The following entries cover 11 crystals that contain oxygen. Their density and volume per atom are calculated values, obtained with PBEsol in VASP. The mean atomic mass is not a calculated result but follows directly from the formula.

```
crystal       structure  density (g/cm³)  mean atomic mass (u)  volume per atom (Å³)
Cs2O       antifluorite              5.3                 93.94                  29.6
Zn3Pb5O8           Imm2              7.5                 85.01                  18.9
Ba2LiSbO4        P4/mmm              5.2                 58.42                  18.7
YZnPO              R-3m              5.2                 50.31                  16.0
Mg2Cd3O5          I-4m2              5.4                 46.58                  14.4
RuWMoO8              Cm              5.8                 46.26                  13.2
ZrGe3O8           I-42m              6.0                 36.43                  10.0
Mg2GeSnO6            Pm              4.9                 33.59                  11.3
MgMnO2             P3m1              3.7                 27.81                  12.6
Sc2AlFeO6           R-3              4.3                 26.87                  10.4
TiSiO4             P2/c              3.9                 23.32                   9.9
```

Of the crystals listed, Cs2O has the largest volume per atom, at 29.6 Å³, and TiSiO4 the smallest, at 9.9 Å³. A higher mean atomic mass generally goes with a larger volume per atom in this table, with some exceptions. One exception is ZrGe3O8: its mean atomic mass of 36.43 u is higher than the 27.81 u of MgMnO2, but its volume per atom, 10.0 Å³, is smaller than that of MgMnO2, 12.6 Å³.